# Worked example: substitution energy, distance to the site's neighbours and maximum gap near the Fermi level of carbon-doped crystals

The following table contains calculated values of substitution energy, distance to the site's neighbours and maximum gap near the Fermi level for 6 carbon-doped crystals. The calculations were carried out in VASP 6.6.1 with PBE.

| crystal | crystal structure | defect | substitution energy (eV) | mean distance to neighbours (Å) | max. gap near the Fermi level (eV) |
|---|---|---|---|---|---|
| BaSi6N8 | Imm2 | C-doped, cell of 30 atoms | 3.9 | 1.77 | 2.0 |
| GaN | zinc blende | C-doped, cell of 32 atoms | 3.3 | 1.97 | 1.5 |
| Al5GaAs6 | Pmm2 | C-doped, cell of 24 atoms | 2.3 | 2.02 | 1.1 |
| Si | diamond | C-doped, cell of 54 atoms | 1.6 | 2.04 | 0.3 |
| GaInP2 | R3m | C-doped, +1.5% biaxial strain in the (0001) plane, cell of 28 atoms | 3.5 | 2.15 | 0.4 |
| Sc2InN3 | I4/mmm | C-doped, cell of 30 atoms | 3.2 | 2.30 | 0.3 |

As a rule, crystals with a larger distance to the site's neighbours are seen to have a smaller maximum gap near the Fermi level, although there are exceptions. The trend does not hold everywhere. Compared with C-doped Si, C-doped GaInP2 has a larger distance to the site's neighbours (2.15 Å against 2.04 Å), but its maximum gap near the Fermi level is larger (0.4 eV against 0.3 eV).

The smallest distance to the site's neighbours in this set, 1.77 Å, belongs to C-doped BaSi6N8, and the largest distance to the site's neighbours, 2.30 Å, belongs to C-doped Sc2InN3. C-doped Al5GaAs6 and C-doped Si have nearly the same distance to the site's neighbours, 2.02 Å and 2.04 Å, but clearly different values of maximum gap near the Fermi level: 1.1 eV for C-doped Al5GaAs6 and 0.3 eV for C-doped Si. Only neutral defects are treated, and each energy is given relative to the pure elements with which atoms are exchanged.